### Point defects in crystals that contain oxygen: gap between filled and empty levels, distance to the site's neighbours and maximum atomic spin moment

The following table collects the calculated gap between filled and empty levels, distance to the site's neighbours and maximum atomic spin moment of 7 point defects in crystals that contain oxygen. The calculations were carried out in GPAW at the PBEsol level.

| crystal | crystal structure | defect | gap between filled and empty levels (eV) | mean distance to neighbours (Å) | max. spin moment of an atom (μB) |
|---|---|---|---|---|---|
| ZrHfO4 | P2_1/m | 6.25% F | 0.00 | 2.2147 | 0.14 |
| Si3GeO8 | C2 | Sb-doped, cell of 24 atoms | 0.53 | 1.9673 | 0.19 |
| SiO2 | P4_12_12 | B-doped, cell of 24 atoms | 0.17 | 1.4562 | 0.14 |
| HfSiO4 | F-43m | B-doped, cell of 24 atoms | 0.00 | 1.4611 | 0.12 |
| ZnGeO3 | R-3 | In-doped, cell of 40 atoms | 0.00 | 2.1319 | 0.05 |
| CaCO3 | R-3c | 25% Cu | 0.68 | 2.1502 | 0.62 |
| TiO2 | I4_1/amd | 10% V, +0.75% biaxial strain in the (001) plane | 0.03 | 1.9178 | 0.76 |

The maximum atomic spin moment and the gap between filled and empty levels tend to rise together across the table. A counterexample is provided by TiO2 with 10% V and Sb-doped Si3GeO8. The maximum atomic spin moment is 0.76 μB for TiO2 with 10% V and 0.19 μB for Sb-doped Si3GeO8, so that of TiO2 with 10% V is larger. The gap between filled and empty levels is 0.03 eV for TiO2 with 10% V and 0.53 eV for Sb-doped Si3GeO8, so that of TiO2 with 10% V is smaller.